## Calculated mean nearest-neighbour distance and formation energy of crystals that contain magnesium

Calculated with PBEsol in Quantum ESPRESSO, the mean nearest-neighbour distance and formation energy of 17 crystals that contain magnesium are collected in the table below.

```
crystal             mean nearest-neighbour distance (Å)  formation energy (eV/atom)
Mg2GeO4 (I-42d)                                    1.83                       -2.35
MgAl2GeN4 (I-4)                                    1.91                       -1.06
MgGeN2 (I-42d)                                     1.93                       -0.68
MgTi2PbO6 (I4mm)                                   1.93                       -2.61
MgZn3O4 (Amm2)                                     1.94                       -1.75
Mg3VN3 (Cmcm)                                      1.95                       -0.92
Ca3MgO4 (Pm-3m)                                    2.33                       -2.90
Mg2Zn2SeS3 (P3m1)                                  2.37                       -1.07
MgGeP2 (I-42d)                                     2.38                       -0.30
MgGeP2 (R-3m)                                      2.56                       -0.14
MgHgSe2 (P3m1)                                     2.60                       -0.69
MgGeSnS3 (P3m1)                                    2.68                       -0.70
MgGaAu2 (P6_3/mmc)                                 2.70                       -0.45
MgSnPbS3 (P3m1)                                    2.77                       -0.79
Mg4InSb (R-3m)                                     2.85                       -0.17
Y2Mg3In3 (P-6m2)                                   3.00                       -0.05
BaLaMg4 (F-43m)                                    3.32                       -0.07
```

Crystals with a higher formation energy mostly have a larger mean nearest-neighbour distance as well. Compare MgAl2GeN4 and Ca3MgO4. Although the formation energy of MgAl2GeN4 is higher (-1.06 eV/atom against -2.90 eV/atom), its mean nearest-neighbour distance (1.91 Å) is smaller than the 2.33 Å of Ca3MgO4. The highest formation energy in the table belongs to Y2Mg3In3 (-0.05 eV/atom), the lowest to Ca3MgO4 (-2.90 eV/atom).